# Films that contain vanadium compared by density of states near the Fermi level and surface energy

This table brings together 12 films that contain vanadium and their density of states near the Fermi level and surface energy. The numbers come from PBE calculations run in the unnamed code.

| crystal | crystal structure | film | DOS within 0.2 eV of the Fermi level (states/eV per atom) | surface energy (J/m²) |
|---|---|---|---|---|
| VNi3(100) | I4/mmm | 3.5 Å | 1.59 | 2.58 |
| VNiPt(010) | Imm2 | 7.3 Å | 1.32 | 2.72 |
| Nb2VSn(010) | Ama2 | 3.7 Å | 1.16 | 1.93 |
| VCrPt4(100) | C2/m | 8.4 Å | 0.93 | 1.98 |
| VRuN(100) | I-4m2 | 4.0 Å | 0.92 | 1.56 |
| VSn2(010) | Fddd | 7.1 Å | 0.91 | 1.04 |
| VAl3(100) | I4/mmm | 5.7 Å | 0.75 | 1.90 |
| ZrTi3VN5(110) | I4mm | 4.3 Å | 0.62 | 1.18 |
| Sc2VN3(10-10) | P-3m1 | 5.3 Å | 0.59 | 2.23 |
| VMoN2(10-10) | P6_3/mmc | 9.7 Å | 0.58 | 2.48 |
| HfNb2VC4(11-20) | R3m | 4.7 Å | 0.57 | 3.18 |
| TiVO4(100) | I-4m2 | 5.6 Å | 0.26 | 0.48 |

Sorting by density of states near the Fermi level leaves the surface energy scattered without a clear pattern. Looking down the surface energy column, the largest value belongs to HfNb2VC4(11-20) (3.18 J/m²) and the smallest to TiVO4(100) (0.48 J/m²).